Computed volume per atom and minimum direct gap in crystals of three elements

The table lists the volume per atom and minimum direct gap of 13 crystals of three elements, calculated with AM05 in VASP.

| crystal | volume per atom (Å³) | minimum direct gap (eV) |
|---|---|---|
| Mg2TiO4 (P4_122) | 10.8 | 3.498 |
| NaTaO3 (cubic perovskite) | 12.3 | 2.973 |
| Ga3In2P5 (R3m) | 22.2 | 0.846 |
| HfGeO4 (I-4m2) | 12.4 | 3.323 |
| Al2AsP (P-4m2) | 21.7 | 1.404 |
| GaCuO2 (P6_3/mmc) | 11.0 | 1.684 |
| AgSbSe2 (P3m1) | 29.4 | 0.507 |
| Cs2TiCl6 (Fm-3m) | 32.2 | 2.287 |
| NaCuCl2 (P4/mmm) | 18.6 | 1.392 |
| LiAlO2 (I-42d) | 10.2 | 5.301 |
| Y2MgSe4 (spinel) | 27.7 | 1.273 |
| SiGeO4 (I-4) | 15.9 | 4.678 |
| Y3InN4 (R-3m) | 13.8 | 1.390 |

The volume per atom ranges from 10.2 Å³ for LiAlO2 to 32.2 Å³ for Cs2TiCl6. As a rule, a larger minimum direct gap goes with a smaller volume per atom, though the pattern is not strict. One counterexample is Cs2TiCl6, whose minimum direct gap of 2.287 eV is larger than that of Y3InN4 (1.390 eV), although its volume per atom, 32.2 Å³, is larger than the 13.8 Å³ of Y3InN4. Likewise, the volume per atom of SiGeO4 is larger than that of GaCuO2 (15.9 Å³ and 11.0 Å³), even though SiGeO4 has a larger minimum direct gap (4.678 eV and 1.684 eV). The 6 crystals that contain oxygen have a mean volume per atom of 12.1 Å³, compared with 23.7 Å³ for the others.